**Crystals of space group Cm: density and band gap**

This page lists the density and band gap of 16 crystals of space group Cm. I calculated all values with r2SCAN+rVV10 in the unnamed code.

| crystal | density (g/cm³) | band gap (eV) |
|---|---|---|
| Ga2B4AsN5 | 3.555 | 0.00 |
| Al2CoPd6 | 9.801 | 0.00 |
| Al2B4PN5 | 2.289 | 0.00 |
| In8Ag6BiSb | 8.471 | 0.00 |
| Ni4SiGe3 | 7.780 | 0.00 |
| GaInSbP | 5.197 | 0.00 |
| Pd2Pt2SiGe | 12.335 | 0.00 |
| Sn3Pb3TeSe2S3 | 6.834 | 0.33 |
| ZrHf3Se12 | 6.888 | 0.55 |
| ZrSiC2 | 4.626 | 0.70 |
| W3Te5O | 9.166 | 0.93 |
| Ga3In3TeSe5 | 5.327 | 0.98 |
| W4Te5Se3 | 9.319 | 1.00 |
| Hf2WMoO10 | 7.101 | 1.02 |
| AlGaIn3P5 | 4.259 | 1.63 |
| ScGaO3 | 4.654 | 3.67 |

Of the entries, 3 contain oxygen. Their mean band gap is 1.87 eV, while the other crystals come to 0.40 eV. In this set, band gap and density do not seem to be related in any clear way.